### Band gap and maximum atomic spin moment of crystals of space group R3 that contain oxygen

What the table holds is the band gap and maximum atomic spin moment of 8 crystals of space group R3 that contain oxygen, and every value comes from a PBE+U calculation run in SIESTA. For the structures, we used ones already relaxed with PBEsol, a separate method from the one used here.

| crystal | band gap (eV) | max. spin moment of an atom (μB) |
|---|---|---|
| LaScFeBiO6 | 2.116 | 4.1 |
| ScFeBi2O6 | 2.110 | 4.1 |
| CaTiFe2O6 | 2.042 | 4.1 |
| SrTiFe2O6 | 1.942 | 4.1 |
| BaTiFe2O6 | 1.850 | 4.1 |
| AlFeBi2O6 | 1.837 | 4.1 |
| GaFeAs2O6 | 1.682 | 4.2 |
| Mn2BiSbO6 | 0.000 | 4.0 |

As for maximum atomic spin moment and band gap, I can't see a clear link between them in these numbers. Of all the crystals here, LaScFeBiO6 gives the largest band gap, 2.116 eV, and Mn2BiSbO6 the smallest band gap, 0.000 eV.